The following table holds results for 17 point defects in crystals that contain titanium, namely their distance to the site's neighbours and change in volume per atom. These were computed with MACE-MPA-0 in MACE.

| crystal | crystal structure | defect | mean distance to neighbours (Å) | change in volume (%) |
|---|---|---|---|---|
| La2Ti2O7 | Cmc2_1 | 7.14% N | 1.8079 | 0.009 |
| Ti3SiO8 | P-4m2 | N-doped, cell of 24 atoms | 1.8239 | -6.481 |
| TiSi2O6 | C222 | Nb-doped, cell of 36 atoms | 1.8697 | 1.304 |
| TiSiO4 | Cmmm | Ga-doped, cell of 24 atoms | 1.9848 | 0.681 |
| Ba2SrTi3O9 | Cm | Fe-doped, cell of 30 atoms | 1.9984 | -0.425 |
| Ba2TiPbO6 | Fm-3m | N-doped, cell of 30 atoms | 2.0276 | 0.616 |
| HfTiPb2O6 | Amm2 | Nb-doped, cell of 40 atoms | 2.0406 | -0.722 |
| PbTiO3 | P4mm | 25% Sb | 2.1368 | -0.597 |
| Hf3Ti3O | Cm | 8.33% Zr | 2.2984 | 0.272 |
| TiTa3C3 | R3m | 4.76% P | 2.3481 | 1.349 |
| TiB | Pnma | 6.25% Hf | 2.4274 | 1.609 |
| TiTa5C6 | Cmmm | 8.33% Ge | 2.4280 | 4.756 |
| ZrHfTiN3 | P3m1 | 16.7% S | 2.6403 | 7.695 |
| Zr4TiN5 | R-3m | 20% S | 2.6582 | 9.168 |
| ZrTiSi2 | Pm | 12.5% Ta | 2.7157 | 0.114 |
| Ti2WMoSi4 | Pmm2 | 25% Ge, +1.5% biaxial strain in the (001) plane | 2.8240 | 3.662 |
| TiNb2MoSi8 | C222 | 12.5% Bi | 2.9679 | 6.624 |

Looking at the distance to the site's neighbours column, TiNb2MoSi8 with 12.5% Bi comes out on top with 2.9679 Å and La2Ti2O7 with 7.14% N at the bottom with 1.8079 Å. Across most of the table, the crystals with a larger change in volume per atom are also the ones with a larger distance to the site's neighbours.

This does not hold for Nb-doped TiSi2O6 and PbTiO3 with 25% Sb. Although Nb-doped TiSi2O6 has the larger change in volume per atom of the two (1.304 % against -0.597 %), its distance to the site's neighbours is smaller, at 1.8697 Å against 2.1368 Å. Likewise, TiTa3C3 with 4.76% P has a larger change in volume per atom than ZrTiSi2 with 12.5% Ta (1.349 % and 0.114 %), while its distance to the site's neighbours is smaller than that of ZrTiSi2 with 12.5% Ta (2.3481 Å and 2.7157 Å). The 9 crystals that contain oxygen have a mean distance to the site's neighbours of 1.9987 Å, against 2.6262 Å for the rest.